The Fermi velocity and density of crystals of space group Pmm2 compared

For this exercise we take 18 crystals of space group Pmm2 and tabulate their Fermi velocity and density, values that were calculated with LDA using VASP.

\begin{tabular}{lrr}
\hline
crystal & mean Fermi velocity (×10⁵ m/s) & density (g/cm³) \\
\hline
GaGe2Sn & 10.80 & 6.9 \\
Ge2SnAs & 9.66 & 6.8 \\
SiSnC2 & 6.73 & 4.9 \\
HfMoSi2 & 5.66 & 8.9 \\
TaSiC2 & 3.83 & 8.6 \\
CuPtMo2 & 3.83 & 13.4 \\
TaNbP2 & 3.52 & 9.0 \\
Li2ScTa & 3.33 & 5.6 \\
Ta2SiC & 3.31 & 11.9 \\
VWC2 & 3.12 & 11.2 \\
Y2ScNb & 2.40 & 5.5 \\
Mn3Pd & 2.31 & 10.1 \\
TiVN2 & 2.24 & 6.0 \\
AuPd3 & 2.18 & 14.4 \\
La2ScHf & 2.05 & 8.0 \\
La2ScV & 2.04 & 6.5 \\
NaTiSeS & 1.53 & 3.1 \\
RbTiSeS & 1.35 & 3.4 \\
\hline
\end{tabular}

Of all the crystals in the table, AuPd3 has the highest density, 14.4 g/cm³, and NaTiSeS the lowest, 3.1 g/cm³. No clear connection between the Fermi velocity and the density can be read from these values.